The table below covers 9 crystals of two elements. Its columns give the volume per atom and density. None of these values was measured. They come from PBE calculations in VASP 6.6.1. The mean atomic mass is not a calculated result. It follows from the formula.

```
crystal,structure,volume per atom (Å³),mean atomic mass (u),density (g/cm³)
MgH2,I4/mmm,8.9,8.77,1.64
Mg3Cl,Cu3Au type,25.3,27.09,1.78
AlN,Pnnm,11.1,20.49,3.08
CuH3,ReO3 type,8.4,16.64,3.29
Si3N4,Fd-3m,8.4,20.04,3.95
GeBr,rock salt,27.7,76.27,4.57
Dy2H,cubic Laves,31.6,108.67,5.72
AgB,P6/mmm,14.6,59.34,6.73
SnSb3,Cu3Au type,27.8,121.00,7.23
```

In most cases a higher mean atomic mass goes with a larger volume per atom. Compare Si3N4 with MgH2. The mean atomic mass is 20.04 u for Si3N4 and 8.77 u for MgH2. By the tendency, you would expect the opposite of what we find: the volume per atom of Si3N4 is smaller, 8.4 Å³ against 8.9 Å³.